**Crystals of space group I4/m and their densities**

For 11 crystals of space group I4/m, the densities were obtained from PBE calculations carried out with the unnamed plane-wave code, and the results are collected in the following table. Mean atomic masses are fixed by the chemical formula and therefore require no calculation.

| crystal | mean atomic mass (u) | density (g/cm³) |
|---|---|---|
| SiO2 | 20.0 | 1.9 |
| SiF5 | 20.5 | 2.3 |
| ScAl4 | 30.6 | 2.9 |
| CdS5 | 45.5 | 3.1 |
| MgZn4O | 50.3 | 5.6 |
| La2NbO5 | 56.3 | 5.9 |
| Y5F | 77.3 | 4.7 |
| IrRu4 | 119.3 | 14.2 |
| Hf5H2 | 127.8 | 12.5 |
| Hf4Si | 148.4 | 12.1 |
| NiPt4 | 167.8 | 18.8 |

The density is highest for NiPt4, with 18.8 g/cm³, and lowest for SiO2, with 1.9 g/cm³. As a rule, those crystals whose mean atomic mass is higher also have a density that is higher. Not every pair follows the trend. Hf4Si, whose mean atomic mass is higher than that of IrRu4 (148.4 u versus 119.3 u), has a density of 12.1 g/cm³, which is lower than the 14.2 g/cm³ found for IrRu4. Hf4Si has heavier atoms than IrRu4 yet is less dense. The larger volume per atom, 20.4 Å³ against 14.0 Å³, accounts for this.